Below are calculated values of the band gap, density of states near the Fermi level and mean nearest-neighbour distance for 9 films with (11-20) faces, obtained with PBE in VASP 6.6.1.

| crystal | crystal structure | film | band gap (eV) | DOS within 0.2 eV of the Fermi level (states/eV per atom) | mean nearest-neighbour distance (Å) |
|---|---|---|---|---|---|
| Re(11-20) | hcp | 9.7 Å | 0.00 | 0.71 | 2.58 |
| FeNiPt(11-20) | P3m1 | 6.7 Å | 0.00 | 0.98 | 2.46 |
| Ta5Mo2N7(11-20) | – | 10 Å, Mo at the surface | 0.00 | 0.46 | 2.16 |
| IrRu(11-20) | R-3m | 4.1 Å | 0.00 | 1.20 | 2.54 |
| NiPdBiSb(11-20) | P3m1 | 6.2 Å | 0.00 | 0.75 | 2.61 |
| Sc2Al(11-20) | P6_3/mmc | 4.9 Å | 0.00 | 1.92 | 2.92 |
| Hf2PN(11-20) | R-3m | 3.4 Å | 0.00 | 0.67 | 2.17 |
| VN(11-20) | P6_3/mmc | 6.9 Å | 0.00 | 0.70 | 1.96 |
| Be(11-20) | hcp | 3.4 Å | 0.00 | 0.16 | 2.13 |

Of all the crystals listed, Sc2Al(11-20) has the largest mean nearest-neighbour distance (2.92 Å) and VN(11-20) the smallest (1.96 Å). As a rule, though not in every case, the crystals with a higher density of states near the Fermi level are also those with a larger mean nearest-neighbour distance. A counterexample is FeNiPt(11-20), whose density of states near the Fermi level (0.98 states/eV per atom) is higher than that of Re(11-20) (0.71 states/eV per atom) but whose mean nearest-neighbour distance (2.46 Å) is smaller than the value for Re(11-20) (2.58 Å). A similar density of states near the Fermi level, 0.71 states/eV per atom for Re(11-20) and 0.70 states/eV per atom for VN(11-20), does not mean a similar mean nearest-neighbour distance here: the values are 2.58 Å and 1.96 Å.